Crystals that contain tellurium and their Poisson's ratio, bulk modulus, volume per atom and elastic constant C13

The table lists the Poisson's ratio, bulk modulus, volume per atom and elastic constant C13 of 15 crystals that contain tellurium. All values were calculated with r2SCAN in GPAW.

```
crystal,Poisson's ratio,bulk modulus (GPa),volume per atom (Å³),C13 (GPa)
NbCu3Te4 (I-42m),0.39,58,26.947,50.1
NaAlCd2Te4 (I-42m),0.36,34,34.575,30.1
Cd2HgTe2S (P3m1),0.36,45,31.796,31.0
HgCdTe2 (P6_3mc),0.34,40,35.270,26.5
AlCd2AuTe4 (I-42m),0.34,47,32.388,40.6
GaAuHg2Te4 (I-4),0.34,46,32.712,39.8
Zn2HgTe2S (P3m1),0.33,50,27.496,33.0
ZnCd2Te3 (P3m1),0.33,43,32.710,27.9
ZnCd2Te3 (I-4m2),0.33,43,32.720,36.2
HgZnTe2 (P3m1),0.32,43,31.760,26.5
HgZnTe2 (P6_3mc),0.32,44,31.811,27.6
HgZnTe2 (P-4m2),0.32,45,31.770,37.0
ZnCdTe2 (P-4m2),0.31,45,31.514,37.0
Sn3TeSeS (P3m1),0.27,34,28.267,23.9
Pb3TeSeS (P3m1),0.26,49,30.051,37.3
```

Of all entries, NbCu3Te4 has the highest elastic constant C13: 50.1 GPa. At the other end is Sn3TeSeS, with 23.9 GPa. There is a positive tendency. Where the elastic constant C13 is higher, the bulk modulus is mostly higher too. Compare NaAlCd2Te4 and HgZnTe2 (P3m1). The elastic constant C13 of NaAlCd2Te4 is higher: 30.1 GPa against 26.5 GPa. But its bulk modulus is lower: 34 GPa against 43 GPa.